**Calculated surface energy and mean nearest-neighbour distance of films that contain platinum**

Using SevenNet-0 as implemented in SevenNet 0.13.0, the surface energy and mean nearest-neighbour distance were computed for 16 films that contain platinum. The table summarizes these values.

| crystal | crystal structure | film | surface energy (J/m²) | mean nearest-neighbour distance (Å) |
|---|---|---|---|---|
| Ba2AuPtAs2(11-20) | P-6m2 | 8.9 Å | 0.50 | 2.7726 |
| SrCaCdPt2(010) | Imm2 | 8.8 Å | 0.73 | 2.8011 |
| PdPtSiGe(010) | P2_1/m | 7.2 Å | 0.85 | 2.4182 |
| PtIrO4(100) | P-42_1m | 4.6 Å | 0.87 | 1.9358 |
| NiPtGe2(010) | P2_1/m | 7.2 Å | 0.90 | 2.3887 |
| NiPt3Si4(010) | P2_1/m | 7.1 Å | 0.93 | 2.3416 |
| Al6CuPt2(100) | I4/mmm | 4.2 Å | 1.14 | 2.4827 |
| Fe2PdPt(110) | Pmmm | 8.7 Å | 1.19 | 2.5048 |
| Fe2NiPt3(001) | P2/m | 19.8 Å | 1.31 | 2.5720 |
| Al2CoPt(010) | Pmc2_1 | 15.5 Å | 1.34 | 2.4532 |
| AlPt3(111) | Cu3Au type | 4.5 Å | 1.38 | 2.5983 |
| CoNiPt2(110) | Pmmm | 6.4 Å | 1.85 | 2.5991 |
| Fe3Ni2Pt(100) | Cmmm | 5.5 Å | 1.88 | 2.4840 |
| CoNiPt(100) | P4/nmm | 3.9 Å | 1.97 | 2.3616 |
| CoPt(11-20) | R-3m | 9.3 Å | 1.99 | 2.5427 |
| FeCoPt(100) | Imm2 | 6.6 Å | 2.04 | 2.4858 |

The highest surface energy in the table belongs to FeCoPt(100) (2.04 J/m²), while Ba2AuPtAs2(11-20) has the lowest (0.50 J/m²). Knowing the surface energy of a crystal in this table does not allow a reliable guess at its mean nearest-neighbour distance.